The density, formation energy and lattice parameter a in this table were calculated for 7 crystals of space group Fm-3m that contain cobalt with LDA. The calculations were run in GPAW. The mean atomic mass is taken from the formula of each crystal, not from the calculations.

| crystal | density (g/cm³) | formation energy (eV/atom) | a (Å) | mean atomic mass (u) |
|---|---|---|---|---|
| Ca2FeCoO6 | 4.889 | -2.1828 | 7.34 | 29.09 |
| Sr2FeCoO6 | 6.141 | -2.2159 | 7.47 | 38.60 |
| Ba2FeCoO6 | 7.061 | -2.1068 | 7.70 | 48.54 |
| FeCoPb2O6 | 9.791 | -1.2856 | 7.51 | 62.52 |
| TaNbCo6 | 11.566 | -0.3071 | 7.12 | 78.43 |
| TaCo6W | 13.445 | -0.2570 | 7.08 | 89.80 |
| CoW3 | 17.925 | 0.2347 | 6.09 | 152.61 |

Taken as a whole, the table shows a tendency for the lattice parameter a to be smaller in crystals whose formation energy is higher. Ba2FeCoO6 goes against this trend. Its formation energy is higher than that of Sr2FeCoO6, -2.1068 eV/atom against -2.2159 eV/atom. Yet its lattice parameter a is larger, 7.70 Å against 7.47 Å. Of all entries, CoW3 has the smallest lattice parameter a at 6.09 Å, and Ba2FeCoO6 the largest at 7.70 Å. For Ca2FeCoO6 7.34 Å, Sr2FeCoO6 7.47 Å, Ba2FeCoO6 7.70 Å, where a single element moves down its group, the lattice parameter a rises from each crystal to the next.